This file holds volume per atom, density and band gap for 8 crystals that contain oxygen. The values come from LDA calculations run in VASP. Unlike the other values, the mean atomic mass does not come from the calculations. It is fixed by the formula.

| crystal | volume per atom (Å³) | mean atomic mass (u) | density (g/cm³) | band gap (eV) |
|---|---|---|---|---|
| Li3Ni2SbO6 (C2/m) | 8.9 | 29.7 | 5.53 | 0.9 |
| AlGa3O6 (R3) | 9.2 | 33.2 | 6.00 | 3.6 |
| Sr2TiRuO6 (P4/mmm) | 11.5 | 42.0 | 6.07 | 0.0 |
| SrCuO2 (P4/mmm) | 12.6 | 45.8 | 6.06 | 0.0 |
| SnO2 (CdI2 type) | 13.0 | 50.2 | 6.42 | 1.8 |
| InCuO2 (P6_3/mmc) | 13.3 | 52.6 | 6.57 | 0.5 |
| Sr2HfRuO6 (P4/mbm) | 12.2 | 55.1 | 7.48 | 0.0 |
| Sr6SnPbO2 (P4/mmm) | 25.7 | 88.4 | 5.71 | 0.0 |

The volume per atom is largest for Sr6SnPbO2 and smallest for Li3Ni2SbO6. The values are 25.7 Å³ and 8.9 Å³. Sorting by mean atomic mass roughly sorts by volume per atom too. Crystals with a higher mean atomic mass mostly have a larger volume per atom. Compare Sr2HfRuO6 and SnO2. Sr2HfRuO6 has the higher mean atomic mass, 55.1 u against 50.2 u. But its volume per atom is smaller, 12.2 Å³ against 13.0 Å³.